For 8 point defects in crystals that contain oxygen I calculated the maximum atomic spin moment and gap between filled and empty levels with r2SCAN+D3(BJ), using VASP 6.6.1. The results are in the table. I used structures that had been relaxed beforehand with PBEsol.

\begin{tabular}{lrrrr}
\hline
crystal & crystal structure & defect & max. spin moment of an atom (μB) & gap between filled and empty levels (eV) \\
\hline
SiO2 & C2 & Si vacancy (site 1 of 3), cell of 23 atoms & 0.9 & 1.20 \\
GeO2 & P3\_121 & 16.7\% N & 0.6 & 1.76 \\
Na3BiO4 & Cmmm & 25\% N, −0.8\% biaxial strain in the (001) plane & 0.6 & 0.85 \\
CdSeO3 & Pnma & 8.33\% N & 0.5 & 1.22 \\
CsInO2 & P6\_3/mmc & In vacancy, cell of 31 atoms & 0.4 & 0.00 \\
Li2O & R-3m & Cd-doped, +1.6\% biaxial strain in the (111) plane, cell of 24 atoms & 0.2 & 0.00 \\
KBe2BO3F2 & R32 & K vacancy, cell of 35 atoms & 0.1 & 0.00 \\
Cu2O & Pn-3m & P-doped, cell of 24 atoms & 0.1 & 0.00 \\
\hline
\end{tabular}

There was a general tendency for a larger maximum atomic spin moment to go with a larger gap between filled and empty levels. One exception was the Si vacancy in SiO2: its maximum atomic spin moment was larger than that of GeO2 with 16.7% N (0.9 μB against 0.6 μB), yet its gap between filled and empty levels was smaller (1.20 eV against 1.76 eV).